## Calculated lattice parameters a of crystals with the spinel structure

Table entries give the lattice parameters a for 8 crystals with the spinel structure. These values come from PET-OMAD-S+D3(BJ) calculations carried out in UPET. The mean atomic mass is not a calculated result. It follows directly from the chemical formula.

```
crystal   mean atomic mass (u)  a (Å)
Mg2SnO4                     33   8.53
Mg2SiS4                     29  10.03
CaAl2S4                     32  10.41
Mg2SiSe4                    56  10.59
ZnAl2O4                     26   8.05
ZnGa2S4                     48   9.99
MgAl2O4                     20   8.06
Mg2SiO4                     20   8.03
```

Crystals with a higher mean atomic mass tend to have a larger lattice parameter a as well. The tendency does not hold for Mg2SnO4 and Mg2SiS4. Of the two, Mg2SnO4 has the higher mean atomic mass, at 33 u compared with 29 u. Its lattice parameter a, however, is smaller: 8.53 Å compared with 10.03 Å. ZnGa2S4 and CaAl2S4 form a second exception. ZnGa2S4 has the higher mean atomic mass of the two, at 48 u against 32 u. Its lattice parameter a, however, is smaller than that of CaAl2S4, at 9.99 Å against 10.41 Å. The lattice parameter a increases at every step of the series Mg2SiO4 8.03 Å, Mg2SiS4 10.03 Å, Mg2SiSe4 10.59 Å.